The table lists Fermi velocity, density and net spin moment per atom for 8 crystals that contain selenium. All values were calculated with PBE in VASP.

| crystal | mean Fermi velocity (×10⁵ m/s) | density (g/cm³) | net moment per atom (μB) |
|---|---|---|---|
| Eu2TeSe (R-3m) | 1.414 | 6.764 | 3.5 |
| CrSe (zinc blende) | 4.203 | 4.437 | 2.0 |
| NdSe (rock salt) | 1.116 | 6.752 | 1.8 |
| HoSe (rock salt) | 0.889 | 8.128 | 1.7 |
| MnZnSe2 (P-3m1) | 2.700 | 5.817 | 1.2 |
| MnNiTeSe (P3m1) | 3.905 | 7.055 | 0.8 |
| CrAuSe2 (P-3m1) | 3.862 | 8.464 | 0.8 |
| NaVSe2 (R-3m) | 0.866 | 4.538 | 0.5 |

The largest net spin moment per atom belongs to Eu2TeSe (3.5 μB). The smallest net spin moment per atom belongs to NaVSe2 (0.5 μB). In this table, Fermi velocity and net spin moment per atom show no clear relation.

Usually, PBE gives slightly larger volumes than measured. As a result, densities are slightly too low.